Using PBEsol within Quantum ESPRESSO 7.5, we calculated the maximum gap near the Fermi level and defect formation energy of 10 titanium vacancies. The results are collected in the table.

```
crystal     crystal structure                                      defect  max. gap near the Fermi level (eV)  defect formation energy (eV)
TiCoAs           half-Heusler                Ti vacancy, cell of 23 atoms                               0.576                         4.271
Ti2Pt2SiGe                R3m  Ti vacancy (site 1 of 2), cell of 23 atoms                               0.492                         4.511
ZrTi2Pb3O9               Cmm2                Ti vacancy, cell of 29 atoms                               1.056                        11.657
BaTiO3       cubic perovskite                Ti vacancy, cell of 34 atoms                               2.497                        14.444
Mg2TiSiO6                  R3                Ti vacancy, cell of 39 atoms                               2.563                        14.644
BaSrTi2O6                 R3m  Ti vacancy (site 2 of 2), cell of 29 atoms                               1.053                        14.867
HfTi3O8                  Cmmm  Ti vacancy (site 1 of 2), cell of 23 atoms                               2.164                        15.359
MgTiO3                    R-3                Ti vacancy, cell of 39 atoms                               2.738                        15.487
TiO2                     Pbcn                Ti vacancy, cell of 23 atoms                               2.188                        15.511
TiSiO4                  F-43m                Ti vacancy, cell of 23 atoms                               2.853                        17.290
```

The maximum gap near the Fermi level generally follows the defect formation energy, being larger in crystals whose defect formation energy is higher. A counterexample is given by the Ti vacancy in BaSrTi2O6 and the Ti vacancy in BaTiO3. With a defect formation energy of 14.867 eV, the Ti vacancy in BaSrTi2O6 exceeds the Ti vacancy in BaTiO3 (14.444 eV) in this respect, but its maximum gap near the Fermi level, 1.053 eV, is smaller than the 2.497 eV found for the Ti vacancy in BaTiO3. Among the crystals considered, the Ti vacancy in TiSiO4 has the highest defect formation energy (17.290 eV), while the Ti vacancy in TiCoAs has the lowest (4.271 eV). The defect formation energy of the Ti vacancy in Mg2TiSiO6 (14.644 eV) is close to that of the Ti vacancy in BaSrTi2O6 (14.867 eV), whereas their maximum gap near the Fermi level values, 2.563 eV and 1.053 eV, are distinctly different. All defects are neutral, and their energies refer to the exchange of atoms with the pure elements.